## Table of formation energies for crystals that contain silicon

PBE calculations in CP2K 2026.2 gave the formation energies listed here for 15 crystals that contain silicon. Mean atomic mass is fixed by the formula and is not a result of the calculations. Whether every one of these crystals can actually be made is not settled by such calculations. Some exist only on paper.

\begin{tabular}{lrrr}
\hline
crystal & structure & mean atomic mass (u) & formation energy (eV/atom) \\
\hline
HfSi5Ge3C3 & P3m1 & 48 & 0.137 \\
Si2GeC3 & P3m1 & 27 & 0.135 \\
Si7Sn & R3m & 39 & 0.101 \\
Si2GeC3 & P6\_3mc & 27 & -0.031 \\
TaSi4C5 & R3m & 35 & -0.096 \\
TaNiIr2Si4 & Pm & 92 & -0.302 \\
Au2SiS3 & Cc & 86 & -0.315 \\
Ta2Si3Ge & Amm2 & 86 & -0.344 \\
CoPtRuSi6 & P3m1 & 58 & -0.396 \\
Co3Ni2Si10 & C2/m & 38 & -0.398 \\
YNbSi4 & Amm2 & 49 & -0.487 \\
Co2PdPtSi3Ge & Pm & 72 & -0.506 \\
HfSi3GeSnN8 & Pm & 40 & -0.564 \\
Zr2Si & I4/mcm & 70 & -0.798 \\
Si3GeSeN4O & P1 & 31 & -0.966 \\
\hline
\end{tabular}

HfSi5Ge3C3 tops the table in formation energy with 0.137 eV/atom, while Si3GeSeN4O is at the bottom with -0.966 eV/atom. In this table, mean atomic mass and formation energy show no clear relation. Crystals that contain carbon (4 in the table) average 0.036 eV/atom in formation energy, the rest -0.452 eV/atom.